On the formation energy, elastic constant C12 and elastic constant C44 of crystals that contain aluminium

For 6 crystals that contain aluminium, formation energy, elastic constant C12 and elastic constant C44 were calculated with PBEsol in Quantum ESPRESSO and are tabulated below.

```
crystal             formation energy (eV/atom)  C12 (GPa)  C44 (GPa)
AlAu3 (Cu3Au type)                      -0.213        150         35
Y2ScAlO6 (R-3)                          -3.490        140         61
LiAl2Ru (Heusler)                       -0.470        111        107
Al5W (P6_322)                           -0.162         70        112
Sc2AlN3 (I4/mmm)                        -1.771         68        183
Sc2AlGaN4 (P4/mmm)                      -1.328         67        176
```

Of all entries, Al5W has the highest formation energy, at -0.162 eV/atom, and Y2ScAlO6 the lowest, at -3.490 eV/atom. Across these crystals, the elastic constant C44 says little about the formation energy. For the 3 entries that contain scandium, the mean formation energy comes to -2.196 eV/atom, compared with -0.282 eV/atom for the rest.